Crystals with the half-Heusler structure that contain silicon, calculated density and volume per atom

The table below gives the density and volume per atom of 7 crystals with the half-Heusler structure that contain silicon, which I calculated with PBEsol in ABINIT.

| crystal | density (g/cm³) | volume per atom (Å³) |
|---|---|---|
| PtSiGe | 9.8 | 16.8 |
| ZrRuSi | 6.8 | 18.0 |
| PtRhSi | 12.3 | 14.6 |
| RuWSi | 10.8 | 16.0 |
| CoPtSi | 11.6 | 13.5 |
| PdPtSi | 12.0 | 15.1 |
| NbRuSi | 7.3 | 16.7 |

- Crystals with a higher density mostly have a smaller volume per atom.
- PtSiGe goes against this. Its density is higher than that of NbRuSi (9.8 g/cm³ against 7.3 g/cm³), yet its volume per atom is larger (16.8 Å³ against 16.7 Å³).
- Density depends only on the mean atomic mass and the volume per atom. PtSiGe has the larger volume per atom, but its atoms average 98.60 u against 74.02 u for NbRuSi, and that is enough to make PtSiGe the denser crystal.
- At the top end of volume per atom is ZrRuSi with 18.0 Å³. At the bottom end is CoPtSi with 13.5 Å³.
- The 3 crystals that contain ruthenium have a mean volume per atom of 16.9 Å³, against 15.0 Å³ for the others.